For 13 films with (110) faces that contain sulfur, the table gives the band gap, electron affinity and ionisation energy as calculated with HSE06@PBE in GPAW. Before these calculations, the crystal structures had been relaxed with PBEsol.

| crystal | crystal structure | film | band gap (eV) | electron affinity (eV) | ionisation energy (eV) |
|---|---|---|---|---|---|
| Sn3TeSe3S2(110) | – | 8 Å, Te at the surface | 0.9 | 4.807 | 5.76 |
| Zr3Sn3Te2S10(110) | – | 8 Å, Te at the surface | 1.1 | 4.973 | 6.06 |
| In2TeS(110) | Pmn2_1 | 7.8 Å | 1.3 | 4.470 | 5.75 |
| Pb5TeS4(110) | I4/m | 13.4 Å | 1.3 | 3.272 | 4.56 |
| Cd3Te2S(110) | – | 14 Å, S at the surface | 1.5 | 4.216 | 5.76 |
| Cd2TeS(110) | – | 9 Å, S at the surface | 1.7 | 4.258 | 5.95 |
| ZrSnS4(110) | Imma | 10.3 Å | 2.0 | 4.810 | 6.80 |
| Ba3Ca2S5(110) | – | 11 Å, Ca at the surface | 2.5 | 2.667 | 5.21 |
| AgGaS2(110) | I-42d | 16.0 Å | 2.6 | 4.091 | 6.68 |
| Ba3Sr2S5(110) | – | 11 Å, Sr at the surface | 2.7 | 2.152 | 4.81 |
| LiGaS2(110) | Pna2_1 | 10.1 Å | 3.0 | 3.003 | 5.99 |
| SrS(110) | – | 8 Å, Sr at the surface | 3.2 | 1.684 | 4.89 |
| CaSO4(110) | F-43m | 12.0 Å | 6.6 | 2.112 | 8.66 |

On the whole, the band gap is smaller where the electron affinity is larger. ZrSnS4(110) and Pb5TeS4(110) are an exception. With 4.810 eV against 3.272 eV, ZrSnS4(110) has the larger electron affinity, yet its band gap of 2.0 eV is larger than the 1.3 eV of Pb5TeS4(110). Of all entries, CaSO4(110) has the largest band gap (6.6 eV) and Sn3TeSe3S2(110) the smallest band gap (0.9 eV).